## Volume per atom, net spin moment per atom and formation energy across a set of crystals that contain nickel

The table lists volume per atom, net spin moment per atom and formation energy for 9 crystals that contain nickel, all calculated with PBE+U in VASP.

| crystal | structure | volume per atom (Å³) | net moment per atom (μB) | formation energy (eV/atom) |
|---|---|---|---|---|
| K2NiP2O7 | P2_12_12 | 15.28 | 0.0 | −2.49 |
| CrNiPO5 | C2/c | 11.08 | 0.0 | −2.30 |
| Y2NiAuO6 | P2_1/c | 12.14 | 0.1 | −2.35 |
| Cs6FeNiO5 | Cm | 26.72 | 0.2 | −1.32 |
| Na7Ni5AgO10 | Cm | 13.57 | 0.3 | −1.24 |
| Sr6Co3NiO12 | P1 | 13.14 | 0.3 | −2.32 |
| Mn2NiBiO6 | Cmcm | 13.21 | 0.5 | −1.49 |
| Cd2FeNi3O8 | R-3m | 11.78 | 0.6 | −1.22 |
| K3Mn2NiO6 | P-1 | 16.24 | 0.6 | −1.74 |

Across the table, the volume per atom and the net spin moment per atom vary without a clear connection. The volume per atom is largest for Cs6FeNiO5 (26.72 Å³) and smallest for CrNiPO5 (11.08 Å³).